Calculated minimum direct gaps of crystals that contain bismuth

The values in the table were not taken from experiment but calculated with r2SCAN+rVV10 in VASP: they gave the minimum direct gaps of 10 crystals that contain bismuth. The calculations started from structures that had been relaxed with PBEsol. The column for mean atomic mass did not come from the calculations. It was worked out from the formula.

| crystal | structure | mean atomic mass (u) | minimum direct gap (eV) |
|---|---|---|---|
| KLiBi2O6 | R3 | 56 | 0.5 |
| Pb7Bi4Se13 | C2/m | 138 | 0.7 |
| BiSbS3 | Pnma | 85 | 1.4 |
| AgBiS2 | R-3m | 95 | 1.4 |
| Li2NbBiO6 | R3 | 41 | 2.0 |
| Bi2SO2 | P-3m1 | 96 | 2.3 |
| Cs2AgBiBr6 | Fm-3m | 106 | 2.6 |
| NaTi2BiO6 | P4/mmm | 42 | 2.7 |
| ScBiO3 | Cc | 60 | 3.2 |
| GaBiO3 | R3c | 65 | 3.7 |

Reading down the column, we found the largest minimum direct gap for GaBiO3 (3.7 eV) and the smallest minimum direct gap for KLiBi2O6 (0.5 eV). Knowing the mean atomic mass of a crystal in this set did not tell us much about its minimum direct gap.